The electron affinity, ionisation energy and band gap of films with (110) faces

The table below lists the electron affinity, ionisation energy and band gap of 9 films with (110) faces, all calculated with WC in GPAW 26.7.0. The atomic positions and cell shapes were optimized in advance with another method, r2SCAN.

| crystal | crystal structure | film | electron affinity (eV) | ionisation energy (eV) | band gap (eV) |
|---|---|---|---|---|---|
| BeS(110) | zinc blende | 5.2 Å | 2.4 | 6.33 | 3.911 |
| ScAsO4(110) | I4_1/amd | 9.5 Å | 4.4 | 7.85 | 3.486 |
| CsTlICl(110) | P4mm | 10.3 Å | 2.1 | 5.02 | 2.903 |
| TiO2(110) | I4_1/amd | 4.0 Å | 4.2 | 6.01 | 1.861 |
| AgInTe2(110) | I-42d | 4.5 Å | 3.8 | 5.50 | 1.657 |
| Ga3AsN2(110) | Cmc2_1 | 10.3 Å | 4.2 | 5.42 | 1.190 |
| Si(110) | Ia-3 | 7.0 Å, H-capped | 3.6 | 4.68 | 1.115 |
| TiRuTe(110) | half-Heusler | 8.6 Å | 3.8 | 4.09 | 0.265 |
| GaAs(110) | zinc blende | 6.0 Å | 4.8 | 5.05 | 0.252 |

- In this set, BeS(110) stands at the top in band gap, with 3.911 eV, and GaAs(110) at the bottom, with 0.252 eV.
- As a rule, though not without exceptions, the crystals whose band gap is larger are also those whose ionisation energy is higher.
- The comparison of CsTlICl(110) with AgInTe2(110) runs against this pattern. Although CsTlICl(110) has a larger band gap (2.903 eV versus 1.657 eV), its ionisation energy of 5.02 eV is lower than that of AgInTe2(110) (5.50 eV).